For 6 crystals with the cubic perovskite structure, the effective electron masses were computed with LDA using ABINIT, and the results are given in the table. Before these calculations, all structures had been relaxed using PBE. Values of the mean atomic mass come from the chemical formula alone and are not outputs of the calculations.

| crystal | mean atomic mass (u) | electron mass (mₑ) |
|---|---|---|
| HfPbO3 | 87 | 0.27 |
| SnPbO3 | 75 | 0.22 |
| PbZrO3 | 69 | 0.27 |
| MgTlH3 | 46 | 0.24 |
| MgAgF3 | 38 | 0.43 |
| RbMgF3 | 33 | 0.47 |

There is a general tendency for the effective electron mass to be smaller when the mean atomic mass is higher. Against this tendency, the effective electron mass of HfPbO3 is larger than that of MgTlH3, 0.27 mₑ as opposed to 0.24 mₑ, even though HfPbO3 has the higher mean atomic mass of the two (87 u as opposed to 46 u). The largest effective electron mass belongs to RbMgF3 (0.47 mₑ), the smallest to SnPbO3 (0.22 mₑ).